Density of states near the Fermi level, volume per atom and density of crystals of two elements, as calculated

For 8 crystals of two elements we calculated the density of states near the Fermi level, volume per atom and density with WC in ABINIT, and the table collects the results. The mean atomic mass is just the formula's atomic masses averaged, so it is not an output of the calculations.

| crystal | structure | DOS within 0.2 eV of the Fermi level (states/eV per atom) | volume per atom (Å³) | mean atomic mass (u) | density (g/cm³) |
|---|---|---|---|---|---|
| NbP | zinc blende | 1.042 | 21.22 | 62 | 4.847 |
| InN | rock salt | 0.029 | 12.59 | 64 | 8.496 |
| YGa2 | P6/mmm | 0.412 | 20.27 | 76 | 6.235 |
| YSe | rock salt | 0.490 | 23.09 | 84 | 6.037 |
| HfN | NiAs type | 0.261 | 11.42 | 96 | 13.991 |
| Nb3Pt | Pm-3n | 1.228 | 16.99 | 118 | 11.575 |
| AgPt | CsCl type | 1.224 | 15.95 | 151 | 15.767 |
| HgPd | P4/mmm | 0.272 | 17.16 | 154 | 14.857 |

The volume per atom spans from 11.42 Å³ for HfN up to 23.09 Å³ for YSe. The volume per atom and the density mostly pull in opposite directions here. Where the volume per atom is larger, the density is usually lower. HgPd and InN go against the trend. HgPd has the larger volume per atom of the two (17.16 Å³ versus 12.59 Å³), but its density of 14.857 g/cm³ is higher than the 8.496 g/cm³ we get for InN. You might expect HgPd to be less dense than InN, given its larger volume per atom. But its atoms are heavier on average, 154 u compared with 64 u, and since density is mean atomic mass over volume per atom, this decides it.